## Maximum atomic spin moment and density of crystals that contain titanium

Here we look at 7 crystals that contain titanium. For each one, the table gives the maximum atomic spin moment and density, calculated with PBE using the unnamed plane-wave code.

```
crystal      structure  max. spin moment of an atom (μB)  density (g/cm³)
TiTaN2            Pmm2                              0.00            10.24
TiTaN2           P-6m2                              0.42            10.21
Ti3Co3Si2Ge        P-6                              0.13             6.27
TiCu         NiAs type                              0.50             5.63
Ti2NbO6          P-3m1                              0.26             5.35
TiVO4             C2/c                              0.90             4.35
Ca3TiAs2C        P-6m2                              0.56             3.37
```

The density spans a range from 3.37 g/cm³ for Ca3TiAs2C up to 10.24 g/cm³ for TiTaN2 (Pmm2). These are the lowest and highest values in the table. Comparing any two crystals in the table, the one with the higher density will usually have the smaller maximum atomic spin moment. This is a general pattern rather than a rule without exceptions. TiTaN2 (P-6m2) does not follow this pattern. Its density of 10.21 g/cm³ is higher than the 6.27 g/cm³ of Ti3Co3Si2Ge, yet its maximum atomic spin moment, 0.42 μB, is larger than that of Ti3Co3Si2Ge (0.13 μB). TiTaN2 (Pmm2) and TiTaN2 (P-6m2) have nearly the same density, 10.24 g/cm³ and 10.21 g/cm³, but their maximum atomic spin moment differs clearly: 0.00 μB against 0.42 μB. As a rule, PBE gives slightly larger volumes than measurement does, which makes the densities slightly too low.